## Crystals of space group P6_3/mmc: formation energy, density and volume per atom

We calculate the formation energy, density and volume per atom of 6 crystals of space group P6_3/mmc with LDA, running VASP 6.6.1, and collect the results in this table. The mean atomic mass column needs only the formula of each crystal, not a calculation.

<table>
<tr><th>crystal</th><th>mean atomic mass (u)</th><th>formation energy (eV/atom)</th><th>density (g/cm³)</th><th>volume per atom (Å³)</th></tr>
<tr><td>CsNa2</td><td>59.63</td><td>-0.021</td><td>2.0</td><td>48.30</td></tr>
<tr><td>LiScO2</td><td>20.97</td><td>-3.184</td><td>2.9</td><td>12.03</td></tr>
<tr><td>AlInS3</td><td>47.60</td><td>-0.866</td><td>4.0</td><td>20.01</td></tr>
<tr><td>AlInSe3</td><td>75.74</td><td>-0.560</td><td>5.3</td><td>23.53</td></tr>
<tr><td>AlInTe3</td><td>104.92</td><td>-0.163</td><td>5.7</td><td>30.32</td></tr>
<tr><td>ZrMn2</td><td>67.03</td><td>-0.228</td><td>8.3</td><td>13.39</td></tr>
</table>

LiScO2 shows the smallest volume per atom (12.03 Å³), while CsNa2 shows the largest (48.30 Å³). The volume per atom and the formation energy tend to rise together: a larger volume per atom usually comes with a higher formation energy.

The tendency does not hold for AlInS3 and ZrMn2. Although AlInS3 has a larger volume per atom (20.01 Å³, against 13.39 Å³ for ZrMn2), its formation energy of -0.866 eV/atom is lower than the -0.228 eV/atom of ZrMn2. The volume per atom rises steadily as one element moves down its group: AlInS3 20.01 Å³, AlInSe3 23.53 Å³, AlInTe3 30.32 Å³.